The table lists 10 crystals of space group I4/mmm that contain magnesium together with their elastic constant C33, elastic constant C12 and density. All values were calculated with PET-OMat-S in UPET.

```
crystal	C33 (GPa)	C12 (GPa)	density (g/cm³)
Mg2FeNi4RhC2	380	157	6.79
Mg2Ni4RhRuC2	427	150	7.19
Mg2MnNi4RhC2	388	141	6.72
Mg4CBr4	83	80	3.91
LaMg2Zn2	86	57	4.56
Mg2CdSn2S5	90	49	4.28
Mg	44	36	1.78
MgPb2Te2Se	81	34	6.73
BaMg4	41	27	2.44
Mg3H2Cl4	64	19	1.79
```

There is a general trend between the density and the elastic constant C33. It is not strict, but a higher density mostly means a higher elastic constant C33. An exception to the trend: MgPb2Te2Se has a higher density than Mg2CdSn2S5 (6.73 g/cm³ against 4.28 g/cm³), but a lower elastic constant C33 (81 GPa against 90 GPa).

Compare Mg2FeNi4RhC2 and MgPb2Te2Se. Their densities are nearly equal, 6.79 g/cm³ and 6.73 g/cm³. Their elastic constants C33 differ clearly, 380 GPa against 81 GPa. Look at the column for the density. Its largest entry, 7.19 g/cm³, is that of Mg2Ni4RhRuC2. Its smallest entry, 1.78 g/cm³, is that of Mg.